**Band gap and ionisation energy for a set of films with (11-20) faces**

Calculations with HSE03, performed in VASP 6.6.1, provide the band gap and ionisation energy of the 11 films with (11-20) faces gathered in the following table. All calculations start from crystal structures that were first relaxed with PBE.

```
crystal,crystal structure,film,band gap (eV),ionisation energy (eV)
RbAsF6(11-20),R-3,3.9 Å,7.45,10.79
BeSe(11-20),wurtzite,14.6 Å,3.80,6.42
AlN(11-20),wurtzite,6.3 Å,3.74,6.51
ZnCdTeSe(11-20),P3m1,8.7 Å,2.12,5.88
Al5As2P3(11-20),R3m,7.9 Å,1.79,5.93
Al2AsP(11-20),R3m,7.9 Å,1.77,5.90
SiGe(11-20),P3m1,"7.9 Å, H-capped",1.71,4.95
Al5As4P(11-20),R3m,8.0 Å,1.70,5.79
AlInSbAs(11-20),R3m,8.8 Å,1.40,5.23
SnPbSe2(11-20),R-3m,8.7 Å,1.24,4.82
B2SbP(11-20),P3m1,8.7 Å,0.77,5.08
```

At one end of the range stands RbAsF6(11-20), with an ionisation energy of 10.79 eV, and at the other SnPbSe2(11-20), with 4.82 eV. On the whole, the ionisation energy is higher where the band gap is larger, although the trend is not strict. An example of an exception is provided by SiGe(11-20) and AlInSbAs(11-20). The band gap is larger for SiGe(11-20) (1.71 eV) than for AlInSbAs(11-20) (1.40 eV), but the ionisation energy is lower for SiGe(11-20), at 4.95 eV against 5.23 eV.